## Current results on density, mean nearest-neighbour distance and effective hole mass for crystals that contain tantalum

I have now computed density, mean nearest-neighbour distance and effective hole mass for 6 crystals that contain tantalum with BEEF-vdW, running VASP 6.6.1, and the results are collected in the following table.

```
crystal	density (g/cm³)	mean nearest-neighbour distance (Å)	hole mass (mₑ)
Lu2TaN3O (Immm)	10.301	2.055	0.272
Y2TaN3O (Immm)	7.150	2.074	0.295
La2TaN3O (Immm)	8.110	2.157	0.417
ScTaSn2O6 (Fm-3m)	6.753	2.188	0.436
Ta3VO10 (P1)	7.422	1.847	3.894
TaV3O10 (P1)	5.167	1.752	4.566
```

- As far as I can see, the effective hole mass tends to run against the density: where the density is higher, the effective hole mass is usually smaller.
- The trend does not hold for La2TaN3O and Y2TaN3O. Although the density of La2TaN3O is higher (8.110 g/cm³ compared with 7.150 g/cm³), its effective hole mass of 0.417 mₑ is larger than the 0.295 mₑ of Y2TaN3O.
- Among these results, TaV3O10 has the lowest density (5.167 g/cm³) and Lu2TaN3O the highest density (10.301 g/cm³).
- Among the crystals that contain nitrogen, 3 in all, the density averages 8.520 g/cm³, against 6.447 g/cm³ for the others.

I should add that these calculations say nothing about whether every one of these crystals can be made. Some exist only on paper.